### Calculated density of states near the Fermi level and change in volume per atom of point defects in crystals that contain niobium

For 18 point defects in crystals that contain niobium, the density of states near the Fermi level and change in volume per atom below were calculated with r2SCAN in the unnamed plane-wave code.

```
crystal     crystal structure                      defect  DOS within 0.4 eV of the Fermi level (states/eV per atom)  change in volume (%)
Hf4Nb2CN5                P3m1                      25% Sn                                                      0.265                   6.1
TiNbAl6                  Cmmm                    16.7% Sn                                                      0.231                   5.2
Hf2TiNb3N6               P3m1  Se-doped, cell of 48 atoms                                                      0.309                   3.0
Ta3Nb5N8                   Pm                      10% Pb                                                      0.195                   2.9
Nb2AlC               P6_3/mmc                      25% Cd                                                      0.398                   2.5
Nb5Ge3B              P6_3/mcm                    16.7% Sb                                                      0.502                   2.5
ZrTi2NbSi8                 Cm  Sb-doped, cell of 48 atoms                                                      0.353                   1.7
TaNb5N6                    Cm  Sn-doped, cell of 36 atoms                                                      0.229                   1.5
NbCr2             cubic Laves  Zr-doped, cell of 24 atoms                                                      0.953                   1.0
Ti6NbN7                  R-3m                     14.3% C                                                      0.405                   1.0
NbMoN2                   Pmm2                       25% C                                                      0.233                   0.9
NbAu2                  P6/mmm  Hf-doped, cell of 27 atoms                                                      0.335                   0.6
ScTaNb2Re2               Imm2                    8.33% Zr                                                      0.490                   0.6
Nb2Cr2CN                 P4mm   O-doped, cell of 24 atoms                                                      0.416                   0.2
TaNb2N3                 P-6m2                      3.7% O                                                      0.062                   0.0
TaNbC2                   R-3m   N-doped, cell of 28 atoms                                                      0.317                  -0.2
Hf3Nb2C5                 R-3m   N-doped, cell of 30 atoms                                                      0.265                  -0.2
Li2NbOsO6                 R-3   V-doped, cell of 40 atoms                                                      0.144                  -1.3
```

Across this table, density of states near the Fermi level and change in volume per atom vary without a clear connection.